## Calculated density of states near the Fermi level, outward shift of the neighbours and maximum shift of a host atom of point defects in crystals that contain silicon

This table holds density of states near the Fermi level, outward shift of the neighbours and maximum shift of a host atom of 12 point defects in crystals that contain silicon, all worked out by calculation in VASP with PBE.

```
crystal     crystal structure                                                      defect  DOS within 0.4 eV of the Fermi level (states/eV per atom)  mean outward shift of neighbours (Å)  max. shift of a host atom (Å)
SiGeSn2                  P3m1        Sn vacancy (next to 1 Ge and 3 Sn), cell of 35 atoms                                                      0.257                                -0.553                           0.65
PtSi4                  P4/nbm                                Pt vacancy, cell of 39 atoms                                                      0.380                                -0.244                           0.25
Ti6Si2B                 P-62m                          B-on-Si antisite, cell of 27 atoms                                                      0.798                                -0.083                           0.09
Si3C                    P-4m2                                 C vacancy, cell of 31 atoms                                                      0.212                                -0.070                           0.33
Ni2Si            antifluorite                                Si vacancy, cell of 23 atoms                                                      0.442                                -0.063                           0.06
ZrTa2Si6                 C222                                Ta vacancy, cell of 35 atoms                                                      0.300                                -0.051                           0.14
ZnCo3Si5                 P3m1                         Si-on-Zn antisite, cell of 36 atoms                                                      0.471                                -0.044                           0.11
ZrTaNb2Si8               C222  Si vacancy (next to 3 Nb, 9 Si and 2 Zr), cell of 35 atoms                                                      0.324                                -0.031                           0.16
PdPt3Si4                   Pm                  Si vacancy (site 1 of 4), cell of 31 atoms                                                      0.240                                 0.005                           0.13
Pt2Si3               P6_3/mmc                         Si-on-Pt antisite, cell of 40 atoms                                                      0.291                                 0.045                           0.36
Co3NiSi8                 Cmmm           Si-on-Co antisite (site 1 of 2), cell of 24 atoms                                                      0.269                                 0.128                           0.13
Pd5PtSi3                 Amm2           Si-on-Pd antisite (site 2 of 3), cell of 36 atoms                                                      0.234                                 0.158                           0.39
```

The B-on-Si antisite in Ti6Si2B has the highest density of states near the Fermi level in the table, at 0.798 states/eV per atom, and the C vacancy in Si3C the lowest, at 0.212 states/eV per atom. Broadly, as the density of states near the Fermi level rises here, the maximum shift of a host atom falls. The Pt vacancy in PtSi4 and the Si vacancy in PdPt3Si4 are an exception. The density of states near the Fermi level of the Pt vacancy in PtSi4, 0.380 states/eV per atom, exceeds that of the Si vacancy in PdPt3Si4, 0.240 states/eV per atom, yet the maximum shift of a host atom of the Pt vacancy in PtSi4 is larger: 0.25 Å against 0.13 Å. The Sn vacancy in SiGeSn2 is another exception. It has the higher density of states near the Fermi level (0.257 states/eV per atom against 0.212 states/eV per atom for the C vacancy in Si3C), yet its maximum shift of a host atom is larger, at 0.65 Å against 0.33 Å.